Calculated Fermi velocity and density of states near the Fermi level of crystals of space group Cm

For 11 crystals of space group Cm, the Fermi velocity and density of states near the Fermi level given below were calculated with PBEsol using GPAW. The column for mean atomic mass reflects only the formula of each crystal, not any calculated property.

| crystal | mean atomic mass (u) | mean Fermi velocity (×10⁵ m/s) | DOS within 0.2 eV of the Fermi level (states/eV per atom) |
|---|---|---|---|
| CoNiPt2 | 126.9 | 2.852 | 1.17 |
| GaInSb2 | 107.0 | 8.991 | 0.40 |
| InCuSn | 99.0 | 11.006 | 0.34 |
| Cd2TeS | 96.1 | 5.258 | 0.19 |
| Co2CuPt | 94.1 | 2.593 | 1.12 |
| MgIn2Sb | 93.9 | 8.111 | 0.32 |
| GaAlSb2 | 85.1 | 10.072 | 0.39 |
| CoNiRu2 | 79.9 | 3.115 | 1.30 |
| Co2CuAg | 72.3 | 2.940 | 0.90 |
| Co2NiCu | 60.0 | 2.567 | 1.08 |
| Al2CoNi | 42.9 | 3.273 | 0.52 |

InCuSn shows the highest Fermi velocity in the table (11.006 ×10⁵ m/s), while Co2NiCu shows the lowest Fermi velocity (2.567 ×10⁵ m/s). On the whole, the Fermi velocity falls as the density of states near the Fermi level rises, though the trend admits exceptions.

Take GaAlSb2 and Cd2TeS. The density of states near the Fermi level of GaAlSb2 is higher, 0.39 states/eV per atom against 0.19 states/eV per atom, but its Fermi velocity, 10.072 ×10⁵ m/s, is higher than that of Cd2TeS, 5.258 ×10⁵ m/s. Of the entries, 6 contain cobalt. Their Fermi velocity averages 2.890 ×10⁵ m/s, against 8.688 ×10⁵ m/s for the others.